**Table of minimum direct gaps: crystals that contain scandium**

For 12 crystals that contain scandium we calculated the minimum direct gaps with AM05 in SIESTA. The values are set out in the following table. All structures were first relaxed at the PBE level. The mean atomic mass is derived from the formula, not from the calculations.

```
crystal	minimum direct gap (eV)	mean atomic mass (u)
LuScAl2O6 (P-3m1)	4.029	37
Na3ScCl6 (P2_1/c)	3.962	33
LaScAl2O6 (I-42m)	3.059	33
YScNb2O8 (P1)	2.869	37
Sc3Al2BN6 (P3m1)	2.670	24
Sc3AlGa2N6 (P3m1)	2.608	32
LaScTiSnO6 (F-43m)	2.490	45
La2ScAl3O9 (Cmmm)	2.465	37
Y2Sc3AlN6 (P3m1)	1.696	35
Sc3AlIn2N6 (P3m1)	1.609	40
Sc6InN7 (Immm)	0.428	34
Sc3Al2InN6 (P4mm)	0.351	32
```

The mean atomic mass shows no clear dependence on the minimum direct gap in these results. The 3 crystals that contain indium have a mean minimum direct gap of 0.796 eV, against 2.872 eV for the remainder. LuScAl2O6 shows the largest minimum direct gap in the table, at 4.029 eV, whilst Sc3Al2InN6 shows the smallest, at 0.351 eV.